**Calculated electron affinity and band gap of films that contain oxygen**

This table holds calculated electron affinity and band gap for 15 films that contain oxygen. The method is HISS, and the program is the unnamed code. The geometries come from an earlier relaxation with HSE06.

```
crystal         crystal structure    film  electron affinity (eV)  band gap (eV)
GeO2(10-11)                P3_121  10.3 Å                    6.02            3.3
Pb3O4(100)                   Pbam  10.2 Å                    4.26            2.8
Mg2V2O7(110)                 C2/m  10.1 Å                    3.98            5.4
Ba3ZnN2O(110)              P4/mmm   5.7 Å                    1.16            1.6
CuScO2(11-20)                R-3m   4.8 Å                    1.43            3.8
Li2O(311)            antifluorite  13.8 Å                    1.08            4.6
Ba2CuP2O8(001)               C2/m  13.2 Å                    2.64            4.7
BaMoO4(001)                I4_1/a  12.6 Å                    2.33            6.4
MgNiO3(0001)                  R-3   9.0 Å                    5.89            3.9
CaO2(010)                    C2/c   7.1 Å                    1.13            4.6
MoO2(311)                fluorite   8.9 Å                    3.26            2.8
GaBiO3(001)                  Pcca  14.9 Å                    2.32            3.5
ZnSiO3(11-20)                 R-3   9.5 Å                    3.16            5.8
ScVO4(001)                 I4_1/a   7.9 Å                    4.85            4.8
Ga2O3(100)                   Pbcn   3.7 Å                    3.77            4.5
```

Here electron affinity says little about band gap.